For 10 crystals that contain zirconium, we calculated the formation energies with PBEsol, using VASP, and the results are collected in the table below. The column for mean atomic mass is derived from each formula and does not depend on the calculations.

| crystal | formation energy (eV/atom) | mean atomic mass (u) |
|---|---|---|
| ZrO2 (Pbca) | -3.5615 | 41.1 |
| ZrHf2NbO8 (P-4m2) | -3.3143 | 55.8 |
| ZrTi3SO7 (Cm) | -2.8766 | 31.6 |
| Zr2SiSnO8 (Cmm2) | -2.7906 | 38.1 |
| Zr2TiPb3O9 (Pm) | -2.5094 | 66.4 |
| Zr2Hf3N5 (C2/m) | -1.9833 | 78.8 |
| Zr3Hf2TiN4 (Cm) | -1.5474 | 73.5 |
| Ba2Zr2Pt3O8 (I4/mmm) | -1.5124 | 78.0 |
| Zr5SiN8 (R-3m) | -1.4143 | 42.6 |
| Zr3Hf (P6_3/mmc) | -0.0022 | 113.0 |

The formation energy ranges from -3.5615 eV/atom for ZrO2 up to -0.0022 eV/atom for Zr3Hf. The formation energy and the mean atomic mass largely move together, so a higher formation energy mostly comes with a higher mean atomic mass.

The trend does not hold for Zr5SiN8 and Zr2Hf3N5. Although the formation energy of Zr5SiN8, -1.4143 eV/atom, is higher than that of Zr2Hf3N5, -1.9833 eV/atom, its mean atomic mass is lower, at 42.6 u against 78.8 u. Another case that runs against the trend involves ZrTi3SO7 and ZrO2. Although the formation energy of ZrTi3SO7 is higher (-2.8766 eV/atom versus -3.5615 eV/atom), its mean atomic mass (31.6 u) is lower than that of ZrO2 (41.1 u). Averaged over the 6 crystals that contain oxygen, the formation energy is -2.7608 eV/atom, compared with -1.2368 eV/atom for the remaining ones.